The table below lists the lattice parameter a and Fermi velocity of 10 crystals of space group P3m1 that contain carbon, all calculated with WC in GPAW.

| crystal | a (Å) | mean Fermi velocity (×10⁵ m/s) |
|---|---|---|
| WMoC | 3.0367 | 6.50 |
| Si3C | 3.3724 | 5.62 |
| WSiC2 | 3.0921 | 4.62 |
| GeSn2C | 3.8712 | 4.47 |
| AlWC2 | 3.2941 | 3.24 |
| TaNbC | 3.1067 | 3.20 |
| HfTaC | 3.1623 | 2.97 |
| ZrTaC | 3.1756 | 2.82 |
| TiTaC | 3.0593 | 2.65 |
| HfWC | 3.0999 | 2.23 |

Next, look at lattice parameter a against Fermi velocity. Here the values do not follow any clear pattern.